**Calculated transverse speed of sound and lattice parameter c for crystals of space group Pmm2**

The following 6 crystals of space group Pmm2 were calculated with r2SCAN+rVV10 in VASP, and the table reports their transverse speed of sound and lattice parameter c.

```
crystal,transverse speed of sound (km/s),c (Å)
MgCdSeS,2.0,5.842
AlGaSbP,3.1,5.805
GaIn3As4,2.4,5.971
AlGaBiP,2.5,5.911
Al3Ir,2.8,4.568
CdHgSeS,1.5,5.988
```

Among the crystals listed, AlGaSbP has the highest transverse speed of sound, at 3.1 km/s, while CdHgSeS has the lowest, at 1.5 km/s. Taken as a whole, the entries with a larger lattice parameter c show a lower transverse speed of sound in most cases. A case that does not fit is the comparison of AlGaSbP (lattice parameter c 5.805 Å, transverse speed of sound 3.1 km/s) with Al3Ir (lattice parameter c 4.568 Å, transverse speed of sound 2.8 km/s), where the larger lattice parameter c is accompanied by a higher transverse speed of sound. For the 3 entries that contain aluminium, the transverse speed of sound averages 2.8 km/s. The corresponding mean for the other entries is 2.0 km/s.